Using VASP, r2SCAN calculations were carried out for 17 crystals of space group P-3m1. The table holds their calculated density of states near the Fermi level and Fermi velocity. The calculations used structures relaxed beforehand with PBEsol.

| crystal | DOS within 0.2 eV of the Fermi level (states/eV per atom) | mean Fermi velocity (×10⁵ m/s) |
|---|---|---|
| LiAuSn2 | 0.334 | 10.41 |
| AuSn2Bi | 0.433 | 10.15 |
| ZnNiSn2 | 0.363 | 9.36 |
| CdAuSn2 | 0.348 | 8.88 |
| WMoN2 | 0.415 | 7.71 |
| Al2Ni | 0.376 | 6.30 |
| TaMoN2 | 0.382 | 6.28 |
| ZnNiTe2 | 0.586 | 5.99 |
| MnZnTe2 | 0.171 | 4.65 |
| CrFeTe2 | 0.409 | 4.34 |
| TiAl2 | 0.859 | 4.05 |
| LiTiS2 | 0.487 | 3.88 |
| CrFeSb2 | 0.886 | 3.61 |
| NiPt | 1.041 | 3.47 |
| CrMoC2 | 0.423 | 3.11 |
| TiNbN2 | 0.692 | 3.07 |
| NiPd | 1.472 | 2.50 |

The highest density of states near the Fermi level in the table belonged to NiPd (1.472 states/eV per atom), the lowest to MnZnTe2 (0.171 states/eV per atom). Crystals with a higher density of states near the Fermi level mostly had a lower Fermi velocity.

AuSn2Bi and MnZnTe2 went against this tendency. AuSn2Bi had the higher density of states near the Fermi level (0.433 states/eV per atom against 0.171 states/eV per atom), yet its Fermi velocity (10.15 ×10⁵ m/s) was higher than that of MnZnTe2 (4.65 ×10⁵ m/s). With an almost equal density of states near the Fermi level, at 0.415 states/eV per atom and 0.423 states/eV per atom, WMoN2 and CrMoC2 still differed in the Fermi velocity, at 7.71 ×10⁵ m/s and 3.11 ×10⁵ m/s.